Calculations with PBE in CP2K 2026.2 yield the elastic constant C44, mean nearest-neighbour distance and elastic constant C12 of 12 crystals that contain lithium, which the table collects.

| crystal | C44 (GPa) | mean nearest-neighbour distance (Å) | C12 (GPa) |
|---|---|---|---|
| NaLiTa2O6 (R3) | 65.9 | 1.983 | 43.2 |
| Li3N (P6/mmm) | 19.1 | 2.021 | 30.6 |
| LiSrH3 (cubic perovskite) | 45.3 | 2.071 | 9.3 |
| CsLiTeO4 (I-4) | 7.8 | 2.081 | 17.1 |
| Li3AuO (Pm-3m) | 41.8 | 2.147 | 36.4 |
| LiZnAs (half-Heusler) | 43.3 | 2.588 | 30.9 |
| Li5BrCl4 (R-3m) | 19.8 | 2.611 | 16.8 |
| SrLi2Si2 (I4/mmm) | 37.8 | 2.669 | 26.8 |
| LiSbS2 (R-3m) | 22.5 | 2.737 | 28.7 |
| LiAsSe2 (R-3m) | 23.5 | 2.745 | 23.9 |
| LiAlAg2 (Heusler) | 55.7 | 2.749 | 63.3 |
| Li6BiSb (R-3m) | 21.1 | 2.860 | 12.2 |

- Of the crystals in the table, Li6BiSb has the largest mean nearest-neighbour distance, 2.860 Å, and NaLiTa2O6 the smallest mean nearest-neighbour distance, 1.983 Å.
- Knowing the mean nearest-neighbour distance of a crystal here says little about its elastic constant C12.
- LiAsSe2 and LiAlAg2 have nearly the same mean nearest-neighbour distance, 2.745 Å and 2.749 Å, but clearly different elastic constant C12: 23.9 GPa against 63.3 GPa.